### Crystals of two elements: density, volume per atom and formation energy

All values in the table were calculated with SevenNet-l3i5+D3(BJ) using SevenNet. They cover the density, volume per atom and formation energy of 8 crystals of two elements.

```
crystal    structure  density (g/cm³)  volume per atom (Å³)  formation energy (eV/atom)
AlN      zinc blende            3.257                  10.4                      -1.526
Al2O3            R-3            3.761                   9.0                      -3.032
In2S3           R-3c            4.877                  22.2                      -0.660
Cs2O            Pnma            4.960                  31.5                      -1.035
CdI2          P6_3mc            5.702                  35.6                      -0.862
SnTe2          I-42d            5.841                  35.4                      -0.063
CdS        NiAs type            5.931                  20.2                      -0.601
FeSe2           Pnnm            7.340                  16.1                      -0.475
```

SnTe2 marks the upper end of the formation energy range with -0.063 eV/atom, and Al2O3 the lower end with -3.032 eV/atom. A higher formation energy mostly goes with a higher density. AlN and Al2O3 do not follow this: AlN has the higher formation energy (-1.526 eV/atom against -3.032 eV/atom), but its density is lower (3.257 g/cm³ against 3.761 g/cm³).